## Minimum direct gaps across crystals of two elements

We ran evGW0@r2SCAN in VASP 6.6.1 on 11 crystals of two elements. What came out is the minimum direct gaps you see in the table. Structures first, then these numbers. The structures were relaxed with r2SCAN. Everything is calculated except the mean atomic mass. That one you read off the formula.

```
crystal  structure  mean atomic mass (u)  minimum direct gap (eV)
BiO2          C2/c                 80.33                      2.6
MgTe      P4_2/mnm                 75.95                      4.1
MgSe      P4_2/mnm                 51.64                      4.5
Ga2O3         C2/m                 37.49                      4.8
HfO2          Pnma                 70.16                      5.0
MgS       P4_2/mnm                 28.18                      5.5
MgO       P4_2/mnm                 20.15                      6.2
HfO2        Pca2_1                 70.16                      6.7
Al2O3         Cmcm                 20.39                      7.7
Al2O3         C2/m                 20.39                      8.2
CaF2      fluorite                 26.02                     11.6
```

The minimum direct gap and the mean atomic mass mostly pull in opposite directions. The crystals with the larger minimum direct gap tend to have the lower mean atomic mass. The trend isn't perfect. Compare CaF2 with MgO. Minimum direct gap: 11.6 eV and 6.2 eV. Mean atomic mass: 26.02 u and 20.15 u. So CaF2 has the larger minimum direct gap, but its mean atomic mass is higher. Same thing with HfO2 (Pca2_1) and Ga2O3. Look at minimum direct gap first. HfO2 (Pca2_1) is at 6.7 eV and Ga2O3 is at 4.8 eV, so HfO2 (Pca2_1) has the larger minimum direct gap. Now mean atomic mass. HfO2 (Pca2_1) is at 70.16 u and Ga2O3 is at 37.49 u. So the mean atomic mass of HfO2 (Pca2_1) is higher.